Table of minimum direct gaps for crystals that contain aluminium

The table below lists the minimum direct gaps of 11 crystals that contain aluminium, calculated with PBEsol in Quantum ESPRESSO. The crystal structures were relaxed beforehand with PBE, a different method from the one used for these calculations. Keep in mind that the mean atomic mass is given by the formula. It is not an output of the calculations.

```
crystal	structure	mean atomic mass (u)	minimum direct gap (eV)
AlGa2As3	Imm2	65.20	0.601
Al3SbAsP	Imm2	51.43	1.043
AlBAs2	R3m	46.91	0.437
Al3As2P	P3m1	43.63	1.911
TaNbAl2O8	Cm	37.98	3.896
Al2GaInO6	P-3m1	33.45	2.544
Sc2AlGaN4	R3m	30.33	1.397
Y2Al3BN6	P3m1	29.47	2.026
ScAlO3	C2/m	23.99	4.015
AlNO4	I-4	17.50	6.163
AlB5N6	P3m1	13.76	4.441
```

The largest minimum direct gap in the table belongs to AlNO4 and the smallest minimum direct gap to AlBAs2. The mean atomic mass and the minimum direct gap tend to move in opposite directions in this table, although not every pair of crystals follows the pattern. TaNbAl2O8 and Sc2AlGaN4 go against this tendency. The mean atomic mass is 37.98 u for TaNbAl2O8 and 30.33 u for Sc2AlGaN4, so it is higher for TaNbAl2O8, but the minimum direct gap of TaNbAl2O8 is larger: 3.896 eV compared with 1.397 eV. If you split the table into the 4 crystals that contain arsenic and the rest, the mean minimum direct gap is 0.998 eV for the first group and 3.497 eV for the second.